# Calculated transverse speed of sound and formation energy for crystals of space group P-3m1

The table below lists the transverse speed of sound and formation energy of 11 crystals of space group P-3m1, calculated with PET-MAD-S 1.6 in UPET.

\begin{tabular}{lrr}
\hline
crystal & transverse speed of sound (km/s) & formation energy (eV/atom) \\
\hline
Ca2MgF6 & 3.30 & -4.0518 \\
AlIn2F9 & 3.44 & -3.1460 \\
HfTiN2 & 3.78 & -1.9278 \\
HfTa2N3 & 2.61 & -1.3147 \\
Ti4AlInN2 & 4.38 & -1.2725 \\
SrHfCl2 & 2.32 & -0.9989 \\
YGa2N3 & 3.75 & -0.6948 \\
MgAl2AgAu2 & 1.85 & -0.3742 \\
Ag3Bi2AsSe6 & 1.63 & -0.2308 \\
TaMo2 & 2.57 & -0.1025 \\
GaAg9Sn2 & 1.24 & 0.0436 \\
\hline
\end{tabular}

The table suggests that the formation energy generally runs against the transverse speed of sound: crystals whose transverse speed of sound is higher mostly have a formation energy that is lower. Ti4AlInN2 is one case that doesn't fit. Its transverse speed of sound of 4.38 km/s is higher than the 3.30 km/s of Ca2MgF6. Its formation energy of -1.2725 eV/atom is higher than the -4.0518 eV/atom of Ca2MgF6. If we separate out the 3 crystals that contain silver, their mean formation energy comes to -0.1871 eV/atom, compared with -1.6886 eV/atom for the others.